# Table of density and Debye temperature for crystals that contain nickel

The density and Debye temperature of 8 crystals that contain nickel follow. They were calculated with MACE, using MACE-MPA-0.

| crystal | structure | density (g/cm³) | elastic Debye temperature (K) |
|---|---|---|---|
| NiRuSi4 | C2/m | 5.341 | 387.85 |
| Al8Co2NiPt | P422 | 5.598 | 410.69 |
| Al5Ni2Cu2Ir | Cm | 6.761 | 440.30 |
| ZrHfCo2Ni2Si4 | C222 | 7.539 | 480.14 |
| Fe2Ni2N | P4/mmm | 7.710 | 511.24 |
| ZnNi12Ge3 | Im-3m | 8.990 | 432.17 |
| Ni2Pd4Ge3 | Amm2 | 9.784 | 233.43 |
| NiCuRu | Imm2 | 10.014 | 399.57 |

The Debye temperature ranges from 233.43 K for Ni2Pd4Ge3 to 511.24 K for Fe2Ni2N. In this table the Debye temperature and the density show no clear relation. Compare Al5Ni2Cu2Ir and ZnNi12Ge3. Debye temperature: 440.30 K and 432.17 K. Density: 6.761 g/cm³ and 8.990 g/cm³. Similar Debye temperature, different density.

Not every crystal here has been made. Calculations of this kind cannot tell which ones can be.